How films that contain aluminium compare in electron affinity and band gap

The table below lists the electron affinity and band gap of 12 films that contain aluminium, all calculated with HSE06 in VASP. Before these calculations, PBEsol relaxes the crystal structures.

| crystal | crystal structure | film | electron affinity (eV) | band gap (eV) |
|---|---|---|---|---|
| Al3InO6(0001) | – | 9 Å, In at the surface | 2.07 | 3.45 |
| Al5SbAs4(100) | I-4m2 | 6.1 Å | 4.94 | 0.39 |
| YScAlN3(11-20) | P3m1 | 8.0 Å | 1.98 | 1.71 |
| Al2SbP(11-20) | R3m | 4.1 Å | 3.46 | 2.55 |
| Al2CS(11-20) | R3m | 6.9 Å | 3.43 | 1.91 |
| AlGa2As3(11-20) | P3m1 | 6.0 Å | 4.72 | 0.82 |
| Al3AsP2(11-20) | P3m1 | 9.8 Å | 4.50 | 1.55 |
| Al5Sb3As2(100) | I-4m2 | 8.5 Å | 3.99 | 1.35 |
| Al2S3(10-10) | R-3c | 3.5 Å | 2.95 | 4.08 |
| Al2In2PN3(010) | Cm | 3.5 Å | 3.32 | 3.02 |
| Al3SbAs2(100) | Imm2 | 4.1 Å | 3.44 | 2.49 |
| Al5As3P2(100) | I-4m2 | 4.0 Å | 3.49 | 2.69 |

The table shows an opposing tendency: a larger band gap usually goes with a smaller electron affinity. With a band gap of 2.69 eV, Al5As3P2(100) outranks YScAlN3(11-20) at 1.71 eV. Its electron affinity, however, comes out larger: 3.49 eV for Al5As3P2(100) against 1.98 eV for YScAlN3(11-20). The mean band gap reaches 1.55 eV in the 6 crystals that contain arsenic and 2.79 eV in the remaining crystals. No crystal here has a band gap above that of Al2S3(10-10), 4.08 eV, and none falls below that of Al5SbAs4(100), 0.39 eV.